Crystals of space group P3m1 that contain phosphorus: calculated maximum atomic spin moment, lattice parameter a and Fermi velocity

Calculated maximum atomic spin moment, lattice parameter a and Fermi velocity of 6 crystals of space group P3m1 that contain phosphorus are collected in the table. All values were obtained with PBEsol in VASP 6.6.1. Calculations of this kind do not show whether all of these crystals can be made, and some exist only on paper.

```
crystal  max. spin moment of an atom (μB)   a (Å)  mean Fermi velocity (×10⁵ m/s)
EuGeP2                                6.5  4.0317                           1.450
MnCrSbP                               2.4  3.4442                           2.561
FeMoBiP                               1.3  3.3050                           2.223
FeMoSbP                               1.0  3.2807                           2.154
Ni2PCl                                0.4  3.1029                           1.384
FeNiPBr                               0.3  3.2725                           1.641
```

The lattice parameter a is largest for EuGeP2 (4.0317 Å) and smallest for Ni2PCl (3.1029 Å). The lattice parameter a mostly increases together with the maximum atomic spin moment. Ni2PCl departs from this trend. Its maximum atomic spin moment is larger than that of FeNiPBr (0.4 μB against 0.3 μB), yet its lattice parameter a is smaller (3.1029 Å against 3.2725 Å).